This entry covers 8 crystals that contain indium. Their band gaps were calculated with r2SCAN, using VASP 6.6.1. Structures were relaxed beforehand with PBEsol. Unlike the other columns, the mean atomic mass follows directly from the formula.

```
crystal    structure  band gap (eV)  mean atomic mass (u)
In3SbAsN        P3m1            0.0                  92.5
ScInSeO2        P2/m            0.0                  54.1
Al2InP3         P3m1            1.7                  43.6
GaIn2As2N       P3m1            0.0                  77.2
Sc4InN5         R-3m            0.8                  36.5
AlIn5N6         P31m            0.6                  57.1
AlInBiAs        Pmm2            0.0                 106.4
Y3AlIn2N6       P3m1            1.4                  50.6
```

Split the table into the 3 crystals that contain arsenic and the rest. The mean band gap is 0.0 eV for the first group and 0.9 eV for the second. Sorting by mean atomic mass roughly sorts by band gap in the opposite direction. The match is not exact. Al2InP3 has a higher mean atomic mass than Sc4InN5, at 43.6 u against 36.5 u. Yet its band gap is larger, at 1.7 eV against 0.8 eV.